The following table contains calculated values of the mean nearest-neighbour distance, density and minimum direct gap for 12 crystals that contain selenium. The calculations were performed in SIESTA with vdW-DF-cx. It should be kept in mind that the mean atomic mass follows from the composition and was not calculated.

| crystal | structure | mean nearest-neighbour distance (Å) | density (g/cm³) | mean atomic mass (u) | minimum direct gap (eV) |
|---|---|---|---|---|---|
| BeCdSeS | P3m1 | 2.29 | 4.69 | 58.1 | 1.04 |
| MoSeS | P-3m1 | 2.46 | 6.03 | 69.0 | 1.57 |
| SrIn2Se4 | Cccm | 2.70 | 5.10 | 90.4 | 1.71 |
| Cs5NaSe3 | P-62m | 3.22 | 4.08 | 102.7 | 1.30 |
| SnSeS | P-3m1 | 2.67 | 5.14 | 76.6 | 0.89 |
| Cd2TeSe | Cm | 2.68 | 5.76 | 107.8 | 0.58 |
| GaIn3Se3S | P3m1 | 2.60 | 5.16 | 85.4 | 0.33 |
| PtSnSe3S | Pm | 2.53 | 7.08 | 97.1 | 0.46 |
| CuBSe2 | I-42d | 2.18 | 5.55 | 58.1 | 1.70 |
| SnSeS | P6_3mc | 2.67 | 5.21 | 76.6 | 0.81 |
| MgCdSe2 | R3m | 2.62 | 4.38 | 73.7 | 1.28 |
| LaYAl2Se6 | R32 | 2.60 | 5.39 | 75.6 | 0.73 |

Of the crystals in the table, Cs5NaSe3 has the largest mean nearest-neighbour distance, at 3.22 Å, and CuBSe2 has the smallest, at 2.18 Å. A tendency is apparent: where the mean atomic mass is higher, the mean nearest-neighbour distance is usually larger as well. One exception is PtSnSe3S, compared with SnSeS (P-3m1). Although the mean atomic mass of PtSnSe3S is higher (97.1 u against 76.6 u), its mean nearest-neighbour distance (2.53 Å) is smaller than that of SnSeS (P-3m1) (2.67 Å).